# Overview of Debye temperature and bulk modulus for crystals of two elements

I've put the Debye temperature and bulk modulus of 13 crystals of two elements into the table below. The figures come from PBEsol+D3 calculations run in SIESTA 5.4.2.

| crystal | structure | elastic Debye temperature (K) | bulk modulus (GPa) |
|---|---|---|---|
| AlN | NiAs type | 1118.78 | 248.0 |
| GaN | zinc blende | 596.28 | 180.2 |
| Li2S | P6_3/mmc | 512.60 | 41.4 |
| Li2S | Pnma | 561.98 | 48.4 |
| NaH | rock salt | 517.50 | 23.1 |
| ZnO | wurtzite | 401.15 | 168.7 |
| AlN | wurtzite | 911.42 | 200.9 |
| AlN | rock salt | 1245.38 | 265.2 |
| AlP | zinc blende | 530.68 | 87.4 |
| GaAs | zinc blende | 331.53 | 71.4 |
| AlN | zinc blende | 911.52 | 202.0 |
| Li2S | antifluorite | 608.84 | 46.7 |
| InSb | zinc blende | 194.11 | 45.4 |

AlN (rock salt) has the highest Debye temperature in the table, at 1245.38 K, and InSb the lowest, at 194.11 K. On the whole, crystals with a higher Debye temperature also have a higher bulk modulus, though not without exceptions.

Take Li2S (antifluorite) and ZnO, which do not fit: the Debye temperature of Li2S (antifluorite) is higher (608.84 K, against 401.15 K for ZnO), whilst its bulk modulus is lower (46.7 GPa, against 168.7 GPa). Split the table into the 5 crystals that contain nitrogen and the rest, and the mean Debye temperature is 956.68 K in the first group and 457.30 K in the second.